# Calculated band gaps of crystals of space group P-4m2

This table gives calculated values, not measured ones: the band gaps of 11 crystals of space group P-4m2, obtained with r2SCAN in GPAW. The crystal structures come from a prior relaxation with PBEsol. The calculations do not produce the mean atomic mass. It comes directly from the chemical formula.

| crystal | band gap (eV) | mean atomic mass (u) |
|---|---|---|
| YTaO4 | 2.84 | 55.64 |
| NbAlO4 | 2.67 | 30.65 |
| LuTaO4 | 2.50 | 69.99 |
| Al2SbAs | 1.08 | 62.66 |
| B2SbAs | 0.96 | 54.58 |
| ZnCdO2 | 0.34 | 52.45 |
| GaInBi2 | 0.00 | 150.63 |
| Si3Pb | 0.00 | 72.86 |
| Si3C | 0.00 | 24.07 |
| Cu7Ag2Pt3 | 0.00 | 103.82 |
| Si2GeC | 0.00 | 35.20 |

The mean atomic mass hardly separates YTaO4 (55.64 u) from B2SbAs (54.58 u), while the band gap does: 2.84 eV against 0.96 eV. We find no clear link between the mean atomic mass and the band gap in this set. Among the 4 crystals that contain oxygen, the mean band gap is 2.09 eV, against 0.29 eV for all other entries.